## Formation energy and lattice parameter a of crystals of space group Imm2 that contain lead from calculation

We calculate the formation energy and lattice parameter a of 9 crystals of space group Imm2 that contain lead with PBEsol, using SIESTA, and collect the results in the table below. Unlike the other columns, the mean atomic mass comes from the chemical formula, not from a calculation.

| crystal | formation energy (eV/atom) | a (Å) | mean atomic mass (u) |
|---|---|---|---|
| CdWPb2O6 | -1.66 | 6.06 | 80.7 |
| Ge9Pb | 0.08 | 4.12 | 86.1 |
| Zn2Hg2PbS5 | -0.50 | 4.05 | 89.9 |
| Ge4Sn2Pb3C | 0.50 | 4.24 | 116.2 |
| Ge3Sn4Pb3 | 0.18 | 4.53 | 131.4 |
| GeSnPb | 0.17 | 4.56 | 132.8 |
| SnPb2TeSe2 | -0.48 | 4.38 | 136.4 |
| Pb4TeSe3 | -0.38 | 4.96 | 149.2 |
| GePb8C | 0.68 | 4.23 | 174.2 |

The lattice parameter a is largest for CdWPb2O6, at 6.06 Å, and smallest for Zn2Hg2PbS5, at 4.05 Å. In this table the lattice parameter a does not follow the formation energy in any clear way.